### A comparison of Poisson's ratio, Young's modulus and density in crystals of space group Pm-3m

In the following table, 16 crystals of space group Pm-3m are compared by their Poisson's ratio, Young's modulus and density. These values come from calculations with PET-OMAD-S in UPET. The mean atomic mass is included for comparison. It is found from the formula rather than from the calculations.

```
crystal   Poisson's ratio  Young's modulus (GPa)  density (g/cm³)  mean atomic mass (u)
Sc3AlN4            0.1904                  398.2            4.285                 27.23
Ca3CdO4            0.2497                  173.2            4.609                 37.08
Sc4SeS3            0.2787                  138.0            4.162                 44.37
Ca3BiN             0.1616                  119.2            5.015                 68.64
Mg4Se3S            0.2301                  108.7            3.893                 45.77
LaSc3P4            0.2613                  103.2            4.001                 49.71
Mg8SiGe3           0.2018                   89.3            2.856                 36.70
Si4GeSn3           0.3226                   77.2            5.429                 67.64
GePb3Se4           0.3006                   61.0            7.789                126.26
SrPb3Se4           0.2906                   59.1            7.390                128.14
CaPb3Te4           0.2844                   54.1            7.369                146.51
Ba3PbSe4           0.2792                   52.5            5.758                116.88
Ba3PbTe4           0.2869                   40.5            5.872                141.20
Rb3KF4             0.2842                   38.7            3.606                 46.44
Na4H3I             0.2255                   28.5            2.059                 27.74
KLi3I4             0.2672                   25.3            3.761                 70.94
```

As a rough trend, the mean atomic mass is higher for crystals whose Poisson's ratio is higher. An exception is Ca3CdO4: its Poisson's ratio is higher than that of Ca3BiN (0.2497 against 0.1616), yet its mean atomic mass is lower (37.08 u against 68.64 u).